Listed here are the formation energy, effective hole mass, shear modulus and bulk modulus of 9 crystals that contain lithium, as obtained from PBE calculations run in VASP 6.6.1.

```
crystal      structure  formation energy (eV/atom)  hole mass (mₑ)  shear modulus (GPa)  bulk modulus (GPa)
LiGaC         P6_3/mmc                      0.2207            0.33                   42                74.2
LiCuAgTeS3I         P1                     −0.3405            0.67                   10                31.4
LiMgP             Pnma                     −0.7133            0.33                   39                58.5
NaLi4Ag3Se4      P-43m                     −0.7750            0.30                   15                40.2
Li2CdCl4        spinel                     −1.5168            1.52                   10                29.8
Na3LiBr4         Pm-3m                     −1.6205            1.01                   12                20.7
Li6IClO2        P4/mmm                     −1.6881            1.10                   33                48.0
Li2WGeO6           R-3                     −2.0103            2.25                  109               161.6
LiYSO             P3m1                     −2.3072            0.86                   27                81.6
```

The effective hole mass ranges from 0.30 mₑ for NaLi4Ag3Se4 to 2.25 mₑ for Li2WGeO6. In most cases, the crystals with a larger effective hole mass are those with a lower formation energy.

The tendency does not hold for Li2CdCl4 and LiYSO. With 1.52 mₑ against 0.86 mₑ, Li2CdCl4 has the larger effective hole mass, but with −1.5168 eV/atom against −2.3072 eV/atom, its formation energy is higher. The mean effective hole mass is 1.40 mₑ for the 3 crystals that contain oxygen and 0.69 mₑ for all others.